For 9 crystals of three elements, the maximum atomic spin moments were calculated with PW91, using FLEUR MaX-R8.1, and are collected in the following table. The crystal structures had been relaxed with PBE before these calculations were made. No calculation was needed for the mean atomic mass, since it follows from the formula.

<table>
<tr><th>crystal</th><th>structure</th><th>max. spin moment of an atom (μB)</th><th>mean atomic mass (u)</th></tr>
<tr><td>EuFe2As2</td><td>I4/mmm</td><td>6.7</td><td>82.70</td></tr>
<tr><td>ScMn2Sb2</td><td>P-3m1</td><td>3.0</td><td>79.67</td></tr>
<tr><td>RbErO2</td><td>R-3m</td><td>2.8</td><td>71.18</td></tr>
<tr><td>Fe5CuSe6</td><td>R-3</td><td>2.6</td><td>68.05</td></tr>
<tr><td>Co7AgO8</td><td>R-3m</td><td>2.4</td><td>40.52</td></tr>
<tr><td>TiNbO4</td><td>I-4m2</td><td>0.4</td><td>34.13</td></tr>
<tr><td>SrCo2P2</td><td>I4/mmm</td><td>0.4</td><td>53.49</td></tr>
<tr><td>ZnCo2Ge</td><td>Heusler</td><td>0.2</td><td>63.97</td></tr>
<tr><td>TiCoGe</td><td>P-62m</td><td>0.2</td><td>59.81</td></tr>
</table>

The maximum atomic spin moment and the mean atomic mass broadly rise together: the crystals with a larger maximum atomic spin moment mostly have a higher mean atomic mass. An exception is seen with Co7AgO8 and ZnCo2Ge: Co7AgO8 has the larger maximum atomic spin moment (2.4 μB against 0.2 μB), yet its mean atomic mass (40.52 u) is lower than that of ZnCo2Ge (63.97 u). For the 4 crystals that contain cobalt, the mean maximum atomic spin moment is 0.8 μB. For the remaining ones, it is 3.1 μB.